**Calculated densities of states near the Fermi level of crystals of three elements**

For this exercise we took 19 crystals of three elements and calculated their densities of states near the Fermi level with vdW-DF-cx, using Quantum ESPRESSO. The results are in the table. All structures had been relaxed with PBE+D3(BJ) before we ran the calculations described here. Unlike the other columns, the mean atomic mass needed no calculation. We worked it out from the formula.

| crystal | mean atomic mass (u) | DOS within 0.2 eV of the Fermi level (states/eV per atom) |
|---|---|---|
| Zn2SbBr (P3m1) | 83.11 | 0.16 |
| ZrPtSe4 (P-3m1) | 100.36 | 0.18 |
| NbBiC2 (P6_3mc) | 81.48 | 0.19 |
| HfTeS (P3m1) | 112.72 | 0.23 |
| TaSbS4 (Cm) | 71.83 | 0.23 |
| ZnSiN2 (P-6m2) | 30.37 | 0.27 |
| HfPtTe4 (P2/m) | 147.33 | 0.37 |
| LiTi3Se6 (P-3m1) | 62.44 | 0.42 |
| ZrTaSe4 (P-3m1) | 98.01 | 0.43 |
| PdTeSe (P3m1) | 104.33 | 0.45 |
| Ti3AgSe6 (P-3m1) | 72.53 | 0.45 |
| ZrNbSe4 (P-3m1) | 83.34 | 0.48 |
| TiSnTe4 (P2/m) | 112.83 | 0.53 |
| WPI (P-6m2) | 113.90 | 0.53 |
| WPCl (P-6m2) | 83.42 | 0.66 |
| ReSeS (R3m) | 99.08 | 0.68 |
| NbPC2 (P6_3mc) | 36.98 | 0.72 |
| WPBr (P-6m2) | 98.24 | 0.82 |
| TaTeS (R3m) | 113.54 | 0.98 |

We also compared the density of states near the Fermi level with the mean atomic mass, but in this table the two showed no clear relation. In the series WPCl 0.66 states/eV per atom, WPBr 0.82 states/eV per atom, WPI 0.53 states/eV per atom, only one element changed, each time to the next one down the same group. The density of states near the Fermi level did not change in one direction throughout. Of all the crystals, TaTeS had the highest density of states near the Fermi level (0.98 states/eV per atom), while Zn2SbBr had the lowest (0.16 states/eV per atom). Among the crystals, 4 contain phosphorus. Their mean density of states near the Fermi level was 0.68 states/eV per atom, while the others had a mean density of states near the Fermi level of 0.40 states/eV per atom.